### Change in volume per atom and distance to the site's neighbours computed for point defects in crystals that contain yttrium

The change in volume per atom and distance to the site's neighbours given here for 14 point defects in crystals that contain yttrium are results of r2SCAN calculations carried out with VASP 6.6.1.

```
crystal	crystal structure	defect	change in volume (%)	mean distance to neighbours (Å)
YTaO4	C2/c	25% Ti	-3.7	2.2491
YAlN2	R-3m	Mg-doped, cell of 28 atoms	-2.5	2.2855
YScAl2N4	P2/m	Ti-doped, cell of 32 atoms	-1.3	2.1797
YSe	rock salt	P-doped, cell of 32 atoms	-0.1	2.7382
Y2ScGaN4	R-3m	Ca-doped, cell of 32 atoms	0.0	2.4288
Ba2YCu3O7	Pmmm	7.14% N	0.0	1.8807
YSc2In2N5	R3m	16.7% Zr	0.3	2.2608
YPb3	Cu3Au type	12.5% Ca	0.6	3.4538
Y5Ir3	P4/ncc	La-doped, cell of 32 atoms	0.7	3.1719
KYS2	R-3m	7.14% As	1.4	2.8803
Y2Sc2In3N7	Imm2	14.3% C	1.6	2.3727
YRu3B2	P6/mmm	8.33% P	1.6	2.2800
YNiC2	Amm2	Pt-doped, cell of 32 atoms	1.9	2.0720
YAl3O6	R3	8.33% Ge	2.4	2.0679
```

The change in volume per atom and the distance to the site's neighbours do not appear to be related in any clear way here. YPb3 with 12.5% Ca has the largest distance to the site's neighbours of the table, 3.4538 Å, and Ba2YCu3O7 with 7.14% N the smallest, 1.8807 Å. Crystals that contain oxygen, 3 in number, have a mean distance to the site's neighbours of 2.0659 Å. For the others the mean is 2.5567 Å.